The table below lists the maximum zone-centre phonon frequency without LO shift and formation energy of 10 crystals of space group P-6. All values were calculated with MACE-MPA-0 in MACE.

```
crystal      max. phonon at Γ, no LO shift (cm⁻¹)  formation energy (eV/atom)
HfMoCN                                        622                       -0.56
Nb3Co3SiGe2                                   391                       -0.48
Ta2RuN3                                       553                       -0.47
TaAlN2                                        603                       -0.75
Co4AgRh                                       215                        0.25
TiTaN2                                        563                       -1.25
Zr3Si3N8                                      767                       -1.10
TaRuC2                                        518                        0.43
Ti3Co3SiGe2                                   409                       -0.66
V3Al3N8                                       791                       -0.91
```

The values of the maximum zone-centre phonon frequency without LO shift span the interval between 215 cm⁻¹, found for Co4AgRh, and 791 cm⁻¹, found for V3Al3N8. In general, the maximum zone-centre phonon frequency without LO shift tends to be lower where the formation energy is higher.

One deviation concerns HfMoCN and TiTaN2. The formation energy is higher for HfMoCN, at -0.56 eV/atom against -1.25 eV/atom, but the maximum zone-centre phonon frequency without LO shift of HfMoCN, 622 cm⁻¹, is higher than that of TiTaN2, 563 cm⁻¹. In the comparison of Ta2RuN3 with Ti3Co3SiGe2, the expected relation is again not observed: Ta2RuN3 shows the higher formation energy (-0.47 eV/atom versus -0.66 eV/atom), and yet its maximum zone-centre phonon frequency without LO shift of 553 cm⁻¹ is higher than the value of 409 cm⁻¹ for Ti3Co3SiGe2. Among the crystals in the table, 3 contain cobalt. Their mean maximum zone-centre phonon frequency without LO shift is 338 cm⁻¹, compared with 631 cm⁻¹ for the remainder.